## Mean nearest-neighbour distance and surface energy in a set of films that contain phosphorus

The following table covers 14 films that contain phosphorus. Their mean nearest-neighbour distance and surface energy are not measured values but results of PET-OMat-S calculations that I carried out with UPET 0.3.1.

```
crystal,crystal structure,film,mean nearest-neighbour distance (Å),surface energy (J/m²)
CaHfPN(11-20),R3m,3.5 Å,2.23,0.725
CaZrPN(11-20),R3m,3.5 Å,2.23,0.726
PtP2(001),Pa-3,8.5 Å,2.24,1.310
MnP(001),Pnma,11.7 Å,2.28,1.870
CrP(100),Pnma,5.3 Å,2.33,2.476
GaAlP2(11-20),P3m1,5.7 Å,2.35,0.774
Ga3As2P(100),Imm2,7.9 Å,2.40,0.597
Al6SbAs4P(010),Cm,18.4 Å,2.45,0.705
TaWMoP3(010),Amm2,8.1 Å,2.45,2.278
GaInP2(11-20),R-3m,5.7 Å,2.54,0.586
InP(110),zinc blende,16.9 Å,2.56,0.579
In5AsP4(11-20),R3m,8.5 Å,2.57,0.533
In3As2P(010),Imm2,12.8 Å,2.61,0.452
YPbPS(110),P4/mmm,5.8 Å,2.74,0.363
```

A higher surface energy usually goes with a smaller mean nearest-neighbour distance in this table. The tendency does not hold for TaWMoP3(010) and CaHfPN(11-20). The surface energy is 2.278 J/m² for TaWMoP3(010) and 0.725 J/m² for CaHfPN(11-20), so it is higher for TaWMoP3(010), whereas the mean nearest-neighbour distance of TaWMoP3(010) (2.45 Å) is larger than that of CaHfPN(11-20) (2.23 Å).